## Calculated values of density of states near the Fermi level, formation energy and mean nearest-neighbour distance for crystals that contain hafnium

This table collects our PBEsol results for the density of states near the Fermi level, formation energy and mean nearest-neighbour distance of 12 crystals that contain hafnium. We run all calculations in VASP.

| crystal | structure | DOS within 0.2 eV of the Fermi level (states/eV per atom) | formation energy (eV/atom) | mean nearest-neighbour distance (Å) |
|---|---|---|---|---|
| Hf3V3C4 | P3m1 | 0.513 | -0.52 | 2.1107 |
| Hf2TiN3 | I4/mmm | 0.333 | -1.96 | 2.1671 |
| HfNb4N5 | Immm | 0.346 | -1.39 | 2.1803 |
| ZrHfTi2N4 | I4/mmm | 0.396 | -1.91 | 2.1827 |
| Hf3VWC5 | R3m | 0.327 | -0.69 | 2.2014 |
| HfTaWC3 | P3m1 | 0.340 | -0.55 | 2.2137 |
| Zr3Hf2N5 | I4/mmm | 0.315 | -1.97 | 2.2482 |
| Zr3HfWC5 | R3m | 0.234 | -0.76 | 2.2750 |
| HfTi2NbSi4 | Pmmm | 0.569 | -0.53 | 2.6108 |
| HfVSiGe | Pmm2 | 0.683 | -0.33 | 2.6167 |
| Hf3Zn2Au | P-3m1 | 0.950 | -0.26 | 2.8330 |
| Cs2HfVBr6 | P-3m1 | 0.371 | -1.41 | 2.8375 |

Of all entries, Hf3Zn2Au shows the highest density of states near the Fermi level (0.950 states/eV per atom) and Zr3HfWC5 the lowest density of states near the Fermi level (0.234 states/eV per atom). Crystals with a higher density of states near the Fermi level mostly have a higher formation energy as well. ZrHfTi2N4 and Hf3VWC5 go against this tendency: ZrHfTi2N4 has the higher density of states near the Fermi level (0.396 states/eV per atom against 0.327 states/eV per atom), yet its formation energy is lower, -1.91 eV/atom against -0.69 eV/atom. We split the table into the 3 crystals that contain tungsten and the others. The mean density of states near the Fermi level is 0.300 states/eV per atom for the first group and 0.497 states/eV per atom for the second.